Here we have 12 films that contain vanadium. For each one the table gives the work function and density of states near the Fermi level. These are calculated values, from HSE06 runs in the unnamed code. The crystal structures were relaxed beforehand, with PBEsol.

| crystal | film | work function (eV) | DOS within 0.2 eV of the Fermi level (states/eV per atom) |
|---|---|---|---|
| V3PtRu2(110) | 13 Å, Pt at the surface | 4.82 | 0.626 |
| VRh5Ir3(100) | 8 Å, Ir at the surface | 4.74 | 0.748 |
| VB2(10-11) | 8 Å, V at the surface | 4.47 | 0.176 |
| TaVB4(10-11) | 8 Å, Ta at the surface | 4.27 | 0.219 |
| VRh8(100) | 8 Å, Rh at the surface | 4.27 | 0.768 |
| V4Pd5(001) | 7 Å, Pd at the surface | 4.25 | 0.544 |
| V8Ag5Pd5(001) | 7 Å, Ag at the surface | 4.18 | 0.433 |
| Ta3VW(100) | 7 Å, V at the surface | 4.11 | 0.783 |
| V7W2(111) | 8 Å, W at the surface | 4.09 | 0.649 |
| HfVB4(10-11) | 8 Å, Hf at the surface | 3.69 | 0.227 |
| TiV2C2(11-20) | 7 Å, Ti at the surface | 3.50 | 0.351 |
| Ta2V7(111) | 8 Å, Ta at the surface | 3.10 | 1.137 |

Start with the extremes. Ta2V7(111) has the highest density of states near the Fermi level in the table, at 1.137 states/eV per atom. VB2(10-11) has the lowest, at 0.176 states/eV per atom. In this table, knowing the work function of a crystal tells you little about its density of states near the Fermi level. The two are not clearly linked. Split the table in two. The 3 crystals that contain boron have a mean density of states near the Fermi level of 0.207 states/eV per atom. The others have a mean of 0.671 states/eV per atom.